Results for crystals of two elements: minimum direct gaps

We ran G0W0@PBE calculations in VASP for 9 crystals of two elements, and the table shows the resulting minimum direct gaps. Structure relaxation was done in an earlier step, using PBE+D3(BJ). The mean atomic mass column needs no calculation of its own, since the formula fixes it.

| crystal | mean atomic mass (u) | minimum direct gap (eV) |
|---|---|---|
| BeCl2 (Ibam) | 26.6 | 9.435 |
| SiS2 (P2_1/c) | 30.7 | 4.522 |
| SeO2 (Pmc2_1) | 37.0 | 5.391 |
| SnS2 (I-42d) | 60.9 | 2.612 |
| WO2 (R3m) | 71.9 | 2.334 |
| HfS2 (CdI2 type) | 80.9 | 2.718 |
| HfS2 (Pa-3) | 80.9 | 1.337 |
| InSe (C2/m) | 96.9 | 1.501 |
| WSe2 (P6_3/mmc) | 113.9 | 1.975 |

Among the crystals in the table, BeCl2 has the largest minimum direct gap at 9.435 eV, and HfS2 (Pa-3) has the smallest at 1.337 eV. The mean atomic mass mostly runs against the minimum direct gap: when the minimum direct gap is larger, the mean atomic mass is usually lower. The trend does not hold for WSe2 and HfS2 (Pa-3). WSe2 has a larger minimum direct gap than HfS2 (Pa-3) (1.975 eV and 1.337 eV). Its mean atomic mass of 113.9 u is still higher than the 80.9 u of HfS2 (Pa-3).